**Table of maximum atomic spin moment and density of states near the Fermi level for point defects in crystals that contain aluminium**

We calculated the maximum atomic spin moment and density of states near the Fermi level of 12 point defects in crystals that contain aluminium with PBEsol, using Quantum ESPRESSO, and list them in the following table.

```
crystal,crystal structure,defect,max. spin moment of an atom (μB),DOS within 0.4 eV of the Fermi level (states/eV per atom)
TaAlNiAg,F-43m,"Mn-doped, cell of 32 atoms",0.96,0.477
Al5Co2NiCu2,P4mm,10% Si,0.42,0.381
Al2CoNi,P4/mmm,"Zn-doped, cell of 32 atoms",0.48,0.493
Al2Fe3Cu3,R-3m,16.7% Co,2.49,0.780
AlCoCu2,P4mm,"Mn-doped, cell of 32 atoms",3.04,0.570
Al4Co2NiIr,P4/mmm,"Pd-doped, cell of 32 atoms",0.47,0.404
Ti2Al3Co,P4mm,8.33% Zn,0.35,0.765
VAlFe2,Heusler,"V-on-Fe antisite, cell of 32 atoms",1.18,0.415
Mn2AlB2,Cmmm,10% Mo,0.47,0.590
MnAlNi2,Heusler,25% Cr,3.13,0.781
Al4FeHgS8,F-43m,"S vacancy (next to 3 Al and 1 Hg), cell of 27 atoms",3.16,0.215
Mn6AlCuC2,P4/mmm,"Ti-doped, cell of 40 atoms",2.35,0.857
```

The values of density of states near the Fermi level scatter without a clear dependence on maximum atomic spin moment.